Point defects in crystals that contain indium: density of states near the Fermi level and defect formation energy

For 7 point defects in crystals that contain indium, I calculated density of states near the Fermi level and defect formation energy with PBEsol in SIESTA, and the table collects them.

```
crystal   crystal structure                                                 defect  DOS within 0.4 eV of the Fermi level (states/eV per atom)  defect formation energy (eV)
In4CN3                Pm-3m                      N-on-C antisite, cell of 32 atoms                                                      0.289                        -3.199
InTe              rock salt                    In-on-Te antisite, cell of 32 atoms                                                      0.386                         0.102
In4AsP3                R-3m       P-on-In antisite (next to 6 P), cell of 32 atoms                                                      0.403                         0.475
Mg5In                 P-62m  Mg vacancy (next to 2 In and 10 Mg), cell of 35 atoms                                                      0.358                         0.720
In2Ag9Sn               Cmmm             Ag vacancy (site 2 of 4), cell of 23 atoms                                                      0.314                         0.747
In2AuSb2                P-1                    Sb-on-Au antisite, cell of 30 atoms                                                      0.395                         1.162
In3As2N                P3m1                      In interstitial, cell of 25 atoms                                                      0.146                         1.473
```

Of all entries, the P-on-In antisite in In4AsP3 shows the highest density of states near the Fermi level, 0.403 states/eV per atom, and the In interstitial in In3As2N the lowest, 0.146 states/eV per atom. Comparing density of states near the Fermi level with defect formation energy across the table, I don't see a clear pattern. Each defect is neutral, and the energies assume atoms are exchanged with the pure elements.